**Crystals with the zinc-blende structure and their computed Young's modulus, elastic constant C44 and lattice parameter a**

The table below lists Young's modulus, elastic constant C44 and lattice parameter a for 6 crystals with the zinc-blende structure, all calculated with SevenNet-l3i5 in SevenNet.

```json
[
  {"crystal": "TaC", "Young's modulus (GPa)": 144.3, "C44 (GPa)": 51, "a (Å)": 4.836},
  {"crystal": "AlP", "Young's modulus (GPa)": 107.3, "C44 (GPa)": 57, "a (Å)": 5.500},
  {"crystal": "GaSb", "Young's modulus (GPa)": 41.4, "C44 (GPa)": 21, "a (Å)": 6.167},
  {"crystal": "GaAs", "Young's modulus (GPa)": 75.5, "C44 (GPa)": 36, "a (Å)": 5.753},
  {"crystal": "GaN", "Young's modulus (GPa)": 229.1, "C44 (GPa)": 133, "a (Å)": 4.548},
  {"crystal": "AlSb", "Young's modulus (GPa)": 43.7, "C44 (GPa)": 20, "a (Å)": 6.237}
]
```

For most of these crystals, a larger lattice parameter a goes along with a lower elastic constant C44. The tendency does not hold for AlP and TaC. The lattice parameter a is 5.500 Å for AlP and 4.836 Å for TaC, while the elastic constant C44 is 57 GPa and 51 GPa respectively, so the elastic constant C44 of AlP is higher. The elastic constant C44 runs from 20 GPa for AlSb up to 133 GPa for GaN.